This memo covers 7 films that contain boron. For each one the table gives mean nearest-neighbour distance and surface energy, as calculated with MACE-MPA-0 in MACE 0.3.16.

| crystal | crystal structure | film | mean nearest-neighbour distance (Å) | surface energy (J/m²) |
|---|---|---|---|---|
| BN(110) | zinc blende | 7.6 Å | 1.518 | 2.9 |
| CrB4(110) | Immm | 9.7 Å | 1.785 | 2.4 |
| MnFeB2(100) | Pmn2_1 | 4.4 Å | 1.927 | 2.8 |
| FeCoB2(100) | Pmn2_1 | 4.5 Å | 1.955 | 2.7 |
| AlB2P3(110) | Cmc2_1 | 5.2 Å | 1.977 | 0.8 |
| InBSb2(11-20) | P3m1 | 6.1 Å | 2.321 | 0.1 |
| GaBSb2(11-20) | P3m1 | 7.9 Å | 2.362 | 0.3 |

The highest surface energy in the table belongs to BN(110), at 2.9 J/m², and the lowest to InBSb2(11-20), at 0.1 J/m². Sorting by surface energy mostly sorts by mean nearest-neighbour distance in reverse: crystals with a higher surface energy generally show a smaller mean nearest-neighbour distance. MnFeB2(100) and CrB4(110) are a case where it does not hold. MnFeB2(100) has 2.8 J/m² for surface energy and CrB4(110) has 2.4 J/m², yet the mean nearest-neighbour distance of MnFeB2(100) is larger, at 1.927 Å against 1.785 Å.